In this experiment 12 crystals of space group R-3m were calculated with PBEsol in the unnamed plane-wave code, and their Fermi velocity and degree of spin polarisation near the Fermi level are set out below. The mean atomic mass is not a calculated result. It follows directly from the chemical formula.

```
crystal  mean Fermi velocity (×10⁵ m/s)  degree of spin polarisation (%)  mean atomic mass (u)
CrWN2                               4.4                            32.49                    66
CoPt                                4.1                            63.89                   127
FePd                                3.9                            66.69                    81
FeCu                                3.7                            38.36                    60
AlCoAg2                             3.6                            55.82                    75
NiPd                                2.9                            76.28                    83
FeCo                                2.7                            24.52                    57
MnPdO2                              2.6                            43.26                    48
Ni                                  2.2                            80.59                    59
NiCuO2                              2.2                            81.47                    39
LiDySe2                             0.5                            98.56                    82
LiFeO2                              0.5                           100.00                    24
```

The Fermi velocity and the degree of spin polarisation near the Fermi level broadly run against each other: crystals whose Fermi velocity is higher mostly have a lower degree of spin polarisation near the Fermi level. CoPt and FeCo do not fit the pattern. With 4.1 ×10⁵ m/s, CoPt has a higher Fermi velocity than FeCo with 2.7 ×10⁵ m/s, yet the degree of spin polarisation near the Fermi level of CoPt (63.89 %) is higher than that of FeCo (24.52 %). For the 3 crystals that contain oxygen, the mean Fermi velocity comes to 1.8 ×10⁵ m/s. The remaining crystals average 3.1 ×10⁵ m/s.